# Calculated Fermi velocities of crystals that contain sulfur

The Fermi velocities of 7 crystals that contain sulfur were obtained from PBEsol calculations performed with Quantum ESPRESSO and are collected in the table. Prior to these calculations, the structures were relaxed with PBE+D3(BJ). The column for the mean atomic mass is given by the formula and does not depend on the calculations.

| crystal | structure | mean atomic mass (u) | mean Fermi velocity (×10⁵ m/s) |
|---|---|---|---|
| PtSeS | P3m1 | 102.0 | 4.11 |
| ReTeS | R3m | 115.3 | 2.92 |
| NbTeS | R3m | 84.2 | 2.12 |
| MoS2 | R-3m | 53.4 | 4.03 |
| MoS2 | CdI2 type | 53.4 | 3.86 |
| TiSeS | P3m1 | 53.0 | 3.73 |
| VS2 | CdI2 type | 38.4 | 3.62 |

The highest Fermi velocity in the table is found for PtSeS (4.11 ×10⁵ m/s), and the lowest for NbTeS (2.12 ×10⁵ m/s). The mean atomic mass and the Fermi velocity appear to be unrelated within this set.